# The distance to the site's neighbours and substitution energy of point defects in crystals that contain antimony

The 12 point defects in crystals that contain antimony in the following table are characterised by their distance to the site's neighbours and substitution energy, each value being the result of a calculation with SevenNet-0 in SevenNet 0.13.0.

```
crystal     crystal structure                                                                defect  mean distance to neighbours (Å)  substitution energy (eV)
Li3Sb                P6_3/mmc                                            Pb-doped, cell of 24 atoms                           3.0833                      1.18
AlGaInBSb4                 Cm                                            Pb-doped, cell of 32 atoms                           3.0143                      0.47
SrHfSb2                  R-3m                                            Se-doped, cell of 28 atoms                           3.0043                     -1.51
In3Sb2As                 Imm2  Te-doped, +2.25% biaxial strain in the (001) plane, cell of 30 atoms                           2.9683                     -0.43
PbSb2Te4                    –                                     Al-doped, sheet, cell of 28 atoms                           2.9478                      0.15
BiSbTe2Se                   –                                     Mg-doped, sheet, cell of 20 atoms                           2.9148                     -1.07
GaIn2Sb3                 P3m1                                            Sn-doped, cell of 24 atoms                           2.9006                      0.29
InAlSb2                 I-42d                                            Te-doped, cell of 32 atoms                           2.8818                     -0.38
Li6BiSb                  R-3m  Sn-doped, −0.5% biaxial strain in the (0001) plane, cell of 32 atoms                           2.8386                      0.57
Ga4In2Sb5P                 Pm                                            Mg-doped, cell of 24 atoms                           2.7779                     -0.42
Al4InSb5                  R3m                                             S-doped, cell of 30 atoms                           2.4093                     -0.74
MgSb2O6              P4_2/mnm                                             F-doped, cell of 36 atoms                           2.1764                     -0.40
```

The largest distance to the site's neighbours in the table belongs to Pb-doped Li3Sb and the smallest to F-doped MgSb2O6, the two values being 3.0833 Å and 2.1764 Å. As far as this set of crystals is concerned, the substitution energy gives no clear indication of the distance to the site's neighbours.